The change in volume per atom and distance to the site's neighbours given below for 6 point defects in crystals that contain scandium come from calculations with SCAN in VASP.

| crystal | crystal structure | defect | change in volume (%) | mean distance to neighbours (Å) |
|---|---|---|---|---|
| ScAlIn2N4 | P-42m | 25% Cd | 0.553 | 2.225 |
| Sc3AlInN5 | I4mm | 20% C | 2.565 | 2.318 |
| Sc2GaN3 | C2/m | Hf-doped, cell of 24 atoms | 0.099 | 2.196 |
| YScInN3 | Imm2 | 16.7% C, −1% biaxial strain in the (100) plane | 1.366 | 2.359 |
| Y3Sc5N8 | Cmm2 | 6.25% C | 0.761 | 2.365 |
| LiScSn | half-Heusler | Pb-doped, cell of 24 atoms | 4.003 | 2.975 |

There is a general tendency for the distance to the site's neighbours to be larger where the change in volume per atom is larger. Sc3AlInN5 with 20% C and Y3Sc5N8 with 6.25% C run against this tendency. Although the change in volume per atom of Sc3AlInN5 with 20% C is larger, 2.565 % as against 0.761 %, its distance to the site's neighbours (2.318 Å) is smaller than that of Y3Sc5N8 with 6.25% C (2.365 Å).